Table of mean nearest-neighbour distance and density for crystals that contain titanium

Calculations with r2SCAN in the unnamed code yield the mean nearest-neighbour distance and density for 10 crystals that contain titanium. These values make up the table. The column of mean atomic masses is taken from the formulas rather than computed.

```
crystal	structure	mean nearest-neighbour distance (Å)	mean atomic mass (u)	density (g/cm³)
KTi2BiO6	Fm-3m	2.11	43.98	6.2
ZrHf2TiN4	C2/m	2.21	69.01	10.2
HfTi2MoO8	Cmmm	1.98	41.51	6.2
HfTi2AlN	Cmcm	2.26	63.04	7.1
Sr2TiRuO6	P4/mmm	2.11	42.02	5.8
CaTi2PbO6	Pmm2	1.96	43.90	5.6
TiNbMo2	C2/m	2.71	83.17	8.5
Ti3Al3C5	P6_3/mmc	2.05	25.87	4.0
Ti2In	P6_3/mmc	2.77	70.18	6.3
HfTiSi2	Pmmm	2.69	70.63	7.4
```

Among these crystals, Ti2In reaches the largest mean nearest-neighbour distance. The crystal with the smallest mean nearest-neighbour distance is CaTi2PbO6. As a rule, a higher mean atomic mass goes with a larger mean nearest-neighbour distance, though the rule need not hold for every pair. One exception is CaTi2PbO6. Its mean atomic mass of 43.90 u exceeds the 25.87 u of Ti3Al3C5, but its mean nearest-neighbour distance (1.96 Å) is smaller than that of Ti3Al3C5 (2.05 Å).